This table holds calculated band gap and effective hole mass for 11 single layers. The method is SCAN, the program VASP. The structures were relaxed beforehand with r2SCAN+D3(BJ).

```
crystal       band gap (eV)  hole mass (mₑ)
ZnCdBr2Cl2             4.16           0.893
CdMoTeO6               3.53           3.714
WS2                    1.93           0.384
HfPt2S6                1.88           2.256
W2MoS6                 1.80           0.528
ZrHf2TiBr4N4           1.76           0.394
Sn4Se7S                1.07           0.359
BiSb3Te2Se4            0.99           0.703
Bi2Sb2Te5S             0.73           0.413
GeSn2Se6               0.62           0.378
HgPbTe2                0.44           0.071
```

The largest effective hole mass in the table belongs to CdMoTeO6, 3.714 mₑ, the smallest to HgPbTe2, 0.071 mₑ. As a rule, where the effective hole mass is larger, the band gap is larger too. Compare BiSb3Te2Se4 with WS2: effective hole mass 0.703 mₑ against 0.384 mₑ, band gap 0.99 eV against 1.93 eV. The effective hole mass of BiSb3Te2Se4 is larger, and still its band gap is smaller.